Table: surface energy and mean nearest-neighbour distance for films that contain sulfur

For 12 films that contain sulfur we calculated the surface energy and mean nearest-neighbour distance with MACE-MPA-0 in MACE, and the results are in the table below.

| crystal | crystal structure | film | surface energy (J/m²) | mean nearest-neighbour distance (Å) |
|---|---|---|---|---|
| FeAsS(010) | P2_1/c | 14.0 Å | 1.059 | 2.22 |
| CrCuS2(11-20) | R3m | 7.0 Å | 0.512 | 2.24 |
| Pb2SeS(100) | Pmn2_1 | 6.4 Å | 0.376 | 2.76 |
| PbS(110) | rock salt | 10.4 Å | 0.369 | 2.88 |
| Ag3PS4(100) | Pmn2_1 | 3.8 Å | 0.328 | 2.19 |
| Cd5TeSe2S2(100) | I-4m2 | 6.5 Å | 0.284 | 2.61 |
| TlNi2S2(101) | I4/mmm | 3.6 Å | 0.262 | 2.34 |
| NaS2(110) | I-42d | 6.9 Å | 0.234 | 2.31 |
| FeTeS(010) | P2_1/c | 11.8 Å | 0.228 | 2.29 |
| ZrHfS4(100) | I-4m2 | 10.1 Å | 0.217 | 2.44 |
| NiCuSe2S2(110) | P2/m | 11.6 Å | 0.204 | 2.29 |
| MgSnCS(11-20) | R3m | 5.7 Å | -0.212 | 2.08 |

The highest surface energy in the table belongs to FeAsS(010) (1.059 J/m²), the lowest surface energy to MgSnCS(11-20) (-0.212 J/m²). Sorting by mean nearest-neighbour distance does not bring the surface energy into any recognisable order.